### Crystals that contain carbon and their computed densities of states near the Fermi level

I calculated the densities of states near the Fermi level of 6 crystals that contain carbon with PBE, using SIESTA, and put the results in the table below. The crystal structures come from a prior PBEsol relaxation. The mean atomic mass isn't a calculated result. It follows directly from the formula.

| crystal | mean atomic mass (u) | DOS within 0.2 eV of the Fermi level (states/eV per atom) |
|---|---|---|
| Si5C (I-4m2) | 25.4 | 0.1 |
| Hf2TaNb2C5 (R3m) | 78.4 | 0.3 |
| Hf3Al2WC2 (P3m1) | 99.7 | 0.3 |
| TaNb4C5 (C2/m) | 61.3 | 0.3 |
| CrC2 (P6_222) | 25.3 | 0.5 |
| Hf3VC2N2 (P3m1) | 79.8 | 0.7 |

Of all the entries, Hf3VC2N2 comes out with the highest density of states near the Fermi level (0.7 states/eV per atom), while the lowest density of states near the Fermi level belongs to Si5C (0.1 states/eV per atom). In this set, the mean atomic mass and the density of states near the Fermi level don't seem to be connected in any obvious way. I find almost equal mean atomic mass values for Hf2TaNb2C5 and Hf3VC2N2, 78.4 u and 79.8 u, but a clear gap in the density of states near the Fermi level, 0.3 states/eV per atom against 0.7 states/eV per atom.

These results don't settle whether each crystal can be made, and some of them are purely hypothetical.